For 6 crystals of three elements we have calculated the band gap, mean nearest-neighbour distance and effective electron mass with PBE+D3(BJ), using the unnamed code, and the results are collected in the following table.

| crystal | structure | band gap (eV) | mean nearest-neighbour distance (Å) | electron mass (mₑ) |
|---|---|---|---|---|
| CsRb5O6 | Imm2 | 1.820 | 2.17 | 0.66 |
| NbInS4 | I-4 | 0.943 | 2.32 | 0.56 |
| ZrPtS4 | P2/c | 0.879 | 2.44 | 1.13 |
| WSeS | P6_3mc | 0.811 | 2.45 | 0.47 |
| W2TeSe3 | P-6m2 | 0.636 | 2.58 | 0.42 |
| Ga2TeSe | P6_3mc | 0.366 | 2.51 | 0.09 |

In most cases, a crystal with a larger band gap has a smaller mean nearest-neighbour distance, though this should be read as a tendency rather than a strict rule. Looking closely, W2TeSe3 and Ga2TeSe do not fit the pattern. The band gap is 0.636 eV for W2TeSe3 and 0.366 eV for Ga2TeSe, while the mean nearest-neighbour distance is 2.58 Å for W2TeSe3 and 2.51 Å for Ga2TeSe, so the mean nearest-neighbour distance of W2TeSe3 is larger. Of the crystals in the table, CsRb5O6 has the largest band gap, 1.820 eV, and Ga2TeSe the smallest, 0.366 eV.